Crystals of space group Pm that contain sulfur: calculated minimum direct gaps

Below are calculated values of the minimum direct gaps for 9 crystals of space group Pm that contain sulfur, obtained with HSE06@PBE in GPAW. We took structures that had already been relaxed with PBE. The mean atomic mass needs no calculation, as it follows from the formula alone.

```
crystal      minimum direct gap (eV)  mean atomic mass (u)
Mg3Zn5S8                         3.5                    41
Mg2Zn2SeS3                       2.9                    44
MgCd3SeS3                        2.1                    67
Zn2Cd2SeS3                       1.8                    66
Zn8Te3Se2S3                      1.7                    72
Zn3CdTe3S                        1.5                    90
ZnCd3Se2S2                       1.5                    78
TaSbS5                           1.3                    66
GaTlTeS                          0.8                   108
```

The largest minimum direct gap in the table belongs to Mg3Zn5S8, at 3.5 eV, while GaTlTeS has the smallest, at 0.8 eV. As a rule, though not in every case, the crystals with a higher mean atomic mass are those with a smaller minimum direct gap. Zn8Te3Se2S3 and TaSbS5 run against this tendency. Although the mean atomic mass of Zn8Te3Se2S3 is higher, 72 u as against 66 u, its minimum direct gap (1.7 eV) is larger than that of TaSbS5 (1.3 eV). The mean minimum direct gap is 2.8 eV among the 3 crystals that contain magnesium and 1.4 eV among those that do not.